For 7 films that contain rhenium, the work function and density of states near the Fermi level were calculated in VASP 6.6.1 at the PBEsol level and are listed in the table. The crystal structures were relaxed beforehand with PBE.

```
crystal        crystal structure    film  work function (eV)  DOS within 0.2 eV of the Fermi level (states/eV per atom)
TiRe2Mo(110)             Heusler  11.0 Å                 4.8                                                      0.896
ReTe2(001)                  Pa-3  13.1 Å                 4.7                                                      0.619
Re2SiGe(100)                P2_1   4.9 Å                 4.8                                                      0.749
Ta2RuRe(110)             Heusler   4.5 Å                 4.5                                                      0.729
ReWB(110)                   Fmmm   8.1 Å                 4.5                                                      0.733
TiRe(010)                   Cmmm  18.2 Å                 4.8                                                      1.148
NbReSi(10-10)              P-62m  17.9 Å                 4.5                                                      0.570
```

Sorting by work function roughly sorts by density of states near the Fermi level too: a larger work function mostly goes with a higher density of states near the Fermi level. ReTe2(001) and ReWB(110) break the pattern. ReTe2(001) has the larger work function, 4.7 eV to 4.5 eV, but its density of states near the Fermi level is lower, 0.619 states/eV per atom to 0.733 states/eV per atom. TiRe(010) has the highest density of states near the Fermi level, at 1.148 states/eV per atom. NbReSi(10-10) has the lowest, at 0.570 states/eV per atom.